Values of electron affinity and band gap in films that contain tellurium

All values in the table were calculated with r2SCAN+D4 using VASP. They cover the electron affinity and band gap of 8 films that contain tellurium. Geometries were taken from a prior relaxation with PBEsol.

```
crystal,crystal structure,film,electron affinity (eV),band gap (eV)
MgZnTe2(11-20),R3m,8.8 Å,3.1,2.670
TeO2(101),P4_32_12,8.1 Å,3.6,2.659
LiTeH(110),Pmc2_1,11.2 Å,2.6,2.621
SrTe(110),rock salt,18.7 Å,2.5,1.772
CdTe(110),zinc blende,13.9 Å,3.8,1.732
HgTe(10-10),wurtzite,8.0 Å,4.1,0.926
Ag2Te(010),P2_1/c,6.6 Å,4.3,0.661
BiSb3Te4Se2(010),Cm,6.3 Å,4.6,0.259
```

A larger electron affinity mostly goes with a smaller band gap. Compare MgZnTe2(11-20) and SrTe(110): electron affinity 3.1 eV and 2.5 eV, band gap 2.670 eV and 1.772 eV. Despite the larger electron affinity, MgZnTe2(11-20) has the larger band gap. In the table, BiSb3Te4Se2(010) has the smallest band gap, 0.259 eV, and MgZnTe2(11-20) the largest, 2.670 eV.